The table below lists mean nearest-neighbour distance, ionisation energy and minimum direct gap for 11 films that contain calcium. All values were calculated with HSE06 in the unnamed plane-wave code.

```
crystal,crystal structure,film,mean nearest-neighbour distance (Å),ionisation energy (eV),minimum direct gap (eV)
SrCa4O5(010),C2/m,5.1 Å,2.29,3.9,2.50
Ca2PN3(001),Cmce,16.8 Å,1.88,4.7,3.49
CaCu2S2(11-20),P-3m1,11.5 Å,2.42,4.6,2.26
CaSnO3(10-11),R-3,18.2 Å,2.08,6.0,3.84
CaWO4(101),I4_1/a,9.5 Å,1.87,7.2,6.05
CaF2(311),fluorite,11.4 Å,2.24,8.8,7.57
Ca2Ge3O8(110),C2/m,15.4 Å,1.89,7.9,4.90
Ca2SnO4(100),Pbam,11.5 Å,2.12,6.6,3.14
CaMoO4(101),I4_1/a,14.2 Å,1.86,7.3,5.23
Ca2PtO4(100),Pbam,11.4 Å,2.08,5.2,1.71
Ca2SF2(11-20),P-3m1,9.7 Å,2.39,5.2,3.94
```

CaF2(311) comes out with the largest minimum direct gap, 7.57 eV. At the other end is Ca2PtO4(100), with 1.71 eV. Crystals with a larger minimum direct gap mostly have a higher ionisation energy as well. It is a tendency, not a strict rule. Ca2SF2(11-20) is one case that doesn't fit. Its minimum direct gap of 3.94 eV is larger than the 3.14 eV of Ca2SnO4(100). Its ionisation energy of 5.2 eV is lower than the 6.6 eV of Ca2SnO4(100).